GPAW calculations with r2SCAN gave the density of states near the Fermi level, density and mean nearest-neighbour distance of the 8 crystals that contain lead in the table. The mean atomic mass is taken from the formula, not computed.

| crystal | structure | DOS within 0.2 eV of the Fermi level (states/eV per atom) | mean atomic mass (u) | density (g/cm³) | mean nearest-neighbour distance (Å) |
|---|---|---|---|---|---|
| BePbTeC | I2_12_12_1 | 0.37 | 88.96 | 6.1 | 2.1318 |
| SnPb | P-6m2 | 0.14 | 162.95 | 7.1 | 2.8874 |
| Na2SnPbO4 | P-6m2 | 0.07 | 54.49 | 5.7 | 2.1647 |
| Si2Ge2PbC | Imm2 | 0.02 | 70.11 | 5.8 | 2.1341 |
| PbSb | P6/mmm | 0.54 | 164.48 | 9.0 | 3.1991 |
| Cd3PbS4 | Pm-3m | 0.11 | 84.08 | 6.4 | 2.7929 |
| NbPb2O4 | I4/mmm | 0.38 | 81.61 | 9.0 | 2.1388 |
| CdAg2Pb | F-43m | 0.34 | 133.84 | 10.3 | 3.0384 |

On the whole, the density of states near the Fermi level is higher for crystals whose density is higher. Not every pair fits. Although the density of SnPb is higher than that of BePbTeC (7.1 g/cm³, 6.1 g/cm³), its density of states near the Fermi level, 0.14 states/eV per atom, is lower than the 0.37 states/eV per atom of BePbTeC. Of all entries, CdAg2Pb reaches the highest density, 10.3 g/cm³, while Na2SnPbO4 has the lowest density, 5.7 g/cm³.